## Minimum optical phonon frequency and density in crystals that contain nitrogen

This table reports calculated minimum optical phonon frequency and density for 15 crystals that contain nitrogen. The calculations used PBEsol in the unnamed code.

\begin{tabular}{lrrr}
\hline
crystal & structure & min. optical phonon at Γ (cm⁻¹) & density (g/cm³) \\
\hline
HfMo3N4 & I4/mmm & -305 & 10.568 \\
YGa2InN4 & I-4m2 & -247 & 7.113 \\
AlAsPN & Pmm2 & -225 & 3.974 \\
Ta2VRu2N5 & P-6m2 & -152 & 11.369 \\
Ta3NbN2 & P3m1 & 66 & 13.851 \\
V2Ni2N & P4/mmm & 77 & 7.208 \\
SiGeSnN4 & Cm & 100 & 6.257 \\
Zr2HfNbN4 & P-6m2 & 105 & 9.347 \\
ZrHf2C2N & P3m1 & 115 & 11.091 \\
Ta2WN3 & Amm2 & 130 & 15.605 \\
Ti4NbN5 & R-3m & 132 & 6.172 \\
Zr2Nb2CN3 & P4mm & 134 & 7.759 \\
TaNbN2 & Pmma & 136 & 12.009 \\
Zr2N & CdI2 type & 145 & 6.815 \\
Ta2WCN2 & Amm2 & 185 & 15.377 \\
\hline
\end{tabular}

The minimum optical phonon frequency ranges from -305 cm⁻¹ for HfMo3N4 to 185 cm⁻¹ for Ta2WCN2. In this set, density and minimum optical phonon frequency do not appear to be related in any clear way. Although the density of YGa2InN4 (7.113 g/cm³) is close to that of V2Ni2N (7.208 g/cm³), the minimum optical phonon frequency is -247 cm⁻¹ for YGa2InN4 and 77 cm⁻¹ for V2Ni2N. The phonon frequencies in the table follow the usual convention: an imaginary frequency is reported as a negative number. A structure with such a frequency is not stable in this form.